**Formation energy, mean nearest-neighbour distance and band gap of crystals of four elements**

The formation energy, mean nearest-neighbour distance and band gap of 9 crystals of four elements are listed in the table below. All values were calculated at the r2SCAN level with VASP 6.6.1. It should be kept in mind that such calculations give no indication of whether every one of these crystals can be synthesized. Some are known only on paper.

```json
[
  {"crystal": "Cs2SrV4O12", "structure": "P4/mmm", "formation energy (eV/atom)": -2.722, "mean nearest-neighbour distance (Å)": 1.896, "band gap (eV)": 3.0},
  {"crystal": "HfAl2SnO6", "structure": "P4/mmm", "formation energy (eV/atom)": -2.721, "mean nearest-neighbour distance (Å)": 1.974, "band gap (eV)": 1.9},
  {"crystal": "Sr2ZnMoO6", "structure": "I4/m", "formation energy (eV/atom)": -2.635, "mean nearest-neighbour distance (Å)": 2.068, "band gap (eV)": 2.5},
  {"crystal": "ZnCdGe4O10", "structure": "Amm2", "formation energy (eV/atom)": -1.653, "mean nearest-neighbour distance (Å)": 1.855, "band gap (eV)": 2.0},
  {"crystal": "ScAl2In3N6", "structure": "Cm", "formation energy (eV/atom)": -0.862, "mean nearest-neighbour distance (Å)": 2.014, "band gap (eV)": 1.7},
  {"crystal": "TiAlCuPt", "structure": "F-43m", "formation energy (eV/atom)": -0.783, "mean nearest-neighbour distance (Å)": 2.648, "band gap (eV)": 0.0},
  {"crystal": "Al2In2BP5", "structure": "Cm", "formation energy (eV/atom)": -0.382, "mean nearest-neighbour distance (Å)": 2.254, "band gap (eV)": 1.0},
  {"crystal": "Al2In5Sb2As5", "structure": "R3m", "formation energy (eV/atom)": -0.359, "mean nearest-neighbour distance (Å)": 2.593, "band gap (eV)": 0.0},
  {"crystal": "HfSi5Ge3C3", "structure": "P3m1", "formation energy (eV/atom)": 0.182, "mean nearest-neighbour distance (Å)": 2.092, "band gap (eV)": 0.0}
]
```

For the 4 crystals that contain oxygen, the band gap averages 2.4 eV, against 0.5 eV for all other entries. Crystals with a larger band gap tend to have a lower formation energy. This tendency does not hold for Sr2ZnMoO6 and HfAl2SnO6. Although Sr2ZnMoO6 has the larger band gap of the two (2.5 eV against 1.9 eV), its formation energy, -2.635 eV/atom, is higher than that of HfAl2SnO6, -2.721 eV/atom.